The following entries cover 12 crystals of space group P-31c. Their density, band gap and lattice parameter c are calculated values, obtained with PBE in VASP 6.6.1.

| crystal | density (g/cm³) | band gap (eV) | c (Å) |
|---|---|---|---|
| CaLiAlF6 | 2.9 | 7.656 | 9.76 |
| LiMgAlF6 | 3.1 | 7.567 | 8.85 |
| Li2MnF6 | 3.1 | 2.454 | 9.02 |
| SrLiAlF6 | 3.3 | 7.318 | 10.36 |
| CaLiGaF6 | 3.4 | 6.360 | 9.89 |
| CaLiInF6 | 3.7 | 5.412 | 10.00 |
| LiZnAlF6 | 3.7 | 5.642 | 8.92 |
| BaLiGaF6 | 4.0 | 6.164 | 11.18 |
| K2TaNbO6 | 4.7 | 3.783 | 12.18 |
| Cu5HgSbO6 | 7.4 | 0.000 | 11.42 |
| Ag5HgSbO6 | 8.1 | 0.000 | 12.47 |
| Au5HgSbO6 | 11.7 | 0.000 | 12.38 |

Crystals that contain antimony, 3 in number, show a mean band gap of 0.000 eV, compared with 5.817 eV for the rest. As a rule, though not without exceptions, the crystals whose density is higher have the smaller band gap. One exception is BaLiGaF6: its density of 4.0 g/cm³ is higher than the 3.1 g/cm³ of Li2MnF6, but its band gap, 6.164 eV, is larger than that of Li2MnF6, 2.454 eV. Band gaps calculated with PBE are usually smaller than measured ones.